For 11 crystals of space group Imma I computed the volume per atom, maximum atomic spin moment and formation energy with PBE in VASP, and the results are collected in the table below. The mean atomic mass given in the table is derived from the formula alone.

| crystal | volume per atom (Å³) | max. spin moment of an atom (μB) | mean atomic mass (u) | formation energy (eV/atom) |
|---|---|---|---|---|
| LaCoNi2B | 14.4 | 0.0 | 65.2 | -0.369 |
| LaV2SiGe | 19.2 | 0.0 | 68.3 | -0.365 |
| VSnS4 | 22.0 | 1.0 | 49.6 | -0.528 |
| TiBrCl | 22.6 | 1.6 | 54.4 | -1.031 |
| CoCu4Au5 | 15.0 | 1.7 | 129.8 | 0.035 |
| SrFe3Si2 | 15.1 | 1.8 | 51.9 | -0.225 |
| Y3Fe5Ge | 17.7 | 2.3 | 68.7 | -0.026 |
| Fe5AgAu4 | 15.1 | 2.9 | 117.5 | 0.199 |
| MnFeAgO4 | 11.7 | 3.6 | 40.4 | -1.112 |
| LiNbFeO4 | 11.5 | 3.6 | 31.4 | -2.062 |
| FeNiO2 | 9.8 | 3.7 | 36.6 | -0.699 |

On the whole, a higher formation energy goes along with a higher mean atomic mass in this set. One pair that goes against the trend is VSnS4 and TiBrCl. The formation energy is -0.528 eV/atom for VSnS4 and -1.031 eV/atom for TiBrCl, while the mean atomic mass is 49.6 u and 54.4 u, so the mean atomic mass of VSnS4 is lower despite its higher formation energy. SrFe3Si2 versus LaCoNi2B breaks the pattern too. Although SrFe3Si2 is the one with the higher formation energy (-0.225 eV/atom, where LaCoNi2B has -0.369 eV/atom), its mean atomic mass is lower, with 51.9 u for SrFe3Si2 compared with 65.2 u for LaCoNi2B. For the 3 crystals that contain oxygen, the mean formation energy is -1.291 eV/atom. The rest of the table averages -0.289 eV/atom. Of all the entries, Fe5AgAu4 shows the highest formation energy (0.199 eV/atom) and LiNbFeO4 the lowest (-2.062 eV/atom).